For 17 crystals of three elements, the volume per atom, formation energy and maximum zone-centre phonon frequency without LO shift were calculated at the vdW-DF-cx level using SIESTA. The results are collected in the following table. The mean atomic mass column is derived from the formula of each crystal, not calculated.

```
crystal   structure  volume per atom (Å³)  formation energy (eV/atom)  mean atomic mass (u)  max. phonon at Γ, no LO shift (cm⁻¹)
InB3Sb4       P-43m                  22.3                      0.5140                  79.3                                520.80
MgCuSb     P6_3/mmc                  20.3                     -0.0608                  69.9                                255.10
InAuSe2         R3m                  23.1                     -0.1281                 117.4                                161.99
LuTlCu2     Heusler                  17.3                     -0.1509                 126.6                                171.70
Ag3SCl           R3                  21.3                     -0.2438                  78.2                                287.31
Li2CuSb     Heusler                  15.6                     -0.2483                  49.8                                378.23
Li2CuAs     Heusler                  13.5                     -0.3002                  38.1                                401.29
Al3SbAs2      I-4m2                  25.5                     -0.3505                  58.8                                366.26
Al3As2P       I-4m2                  22.6                     -0.5231                  43.6                                426.88
LiGaTe2      I4/mcm                  26.1                     -0.5554                  83.0                                238.71
NaLi2P      Heusler                  15.7                     -0.5806                  17.0                                362.69
MgSnN2        I-42d                  14.4                     -0.5864                  42.8                                617.38
AgAsBr4        C2/m                  28.0                     -0.6938                  83.7                                222.25
Mg2PBr          R3m                  27.9                     -0.8449                  39.9                                392.43
ZnAl2S4      spinel                  18.2                     -1.3108                  35.4                                448.71
TaSbO5         Pmma                  14.2                     -1.9797                  54.7                                944.26
Cs3BrCl2       Immm                  43.7                     -2.3077                  91.6                                118.17
```

The maximum zone-centre phonon frequency without LO shift and the mean atomic mass tend to run in opposite directions: where the maximum zone-centre phonon frequency without LO shift is higher, the mean atomic mass is usually lower. Compare InB3Sb4 and NaLi2P: the maximum zone-centre phonon frequency without LO shift is 520.80 cm⁻¹ for InB3Sb4 and 362.69 cm⁻¹ for NaLi2P, so InB3Sb4 has the higher maximum zone-centre phonon frequency without LO shift. Its mean atomic mass, however, is higher: 79.3 u against 17.0 u. Of all entries, TaSbO5 has the highest maximum zone-centre phonon frequency without LO shift (944.26 cm⁻¹) and Cs3BrCl2 the lowest (118.17 cm⁻¹).